Calculated density, band gap and volume per atom of crystals that contain oxygen

Below you will find 7 crystals that contain oxygen, together with their density, band gap and volume per atom. These numbers were calculated using the unnamed plane-wave code and PBE.

```
crystal  structure  density (g/cm³)  band gap (eV)  volume per atom (Å³)
ZnSnO2      P4/mmm              6.3           0.03                 14.25
SnO3           P-1              4.9           0.64                 14.12
Zn2O          P3m1              5.9           0.00                 13.87
Si4O          P4/m              3.2           0.00                 13.49
Nb2SiO3         Pc              5.8           0.00                 12.56
MgO           P2_1              2.7           3.36                 12.19
GeSn3O8       Cmmm              6.5           0.63                 11.84
```

There is no clear link between the band gap and the density among these crystals.